## Bromine vacancies compared by defect formation energy and gap between filled and empty levels

Below are the defect formation energy and gap between filled and empty levels of 6 bromine vacancies, all calculated in Quantum ESPRESSO 7.5 at the PBE level.

| crystal | crystal structure | defect | defect formation energy (eV) | gap between filled and empty levels (eV) |
|---|---|---|---|---|
| KNaBr2F8 | I422 | Br vacancy, cell of 23 atoms | 3.442 | 0.93 |
| LiBr | I4/mmm | Br vacancy, +2% biaxial strain in the (001) plane, cell of 31 atoms | 4.137 | 0.53 |
| NaLiBrCl | R3m | Br vacancy, cell of 27 atoms | 4.021 | 0.24 |
| PbSbBrO2 | I4mm | Br vacancy, cell of 24 atoms | 2.409 | 0.00 |
| AgBr | rock salt | Br vacancy, cell of 31 atoms | 1.721 | 0.00 |
| NaBr | rock salt | Br vacancy, cell of 31 atoms | 0.869 | 0.00 |

Broadly, defect formation energy and gap between filled and empty levels rise together, so a higher defect formation energy usually means a larger gap between filled and empty levels. The trend fails for the Br vacancy in LiBr against the Br vacancy in KNaBr2F8. With the higher defect formation energy (4.137 eV against 3.442 eV), the Br vacancy in LiBr has the smaller gap between filled and empty levels (0.53 eV against 0.93 eV). All defects are neutral. Energies refer to exchange of atoms with the pure elements.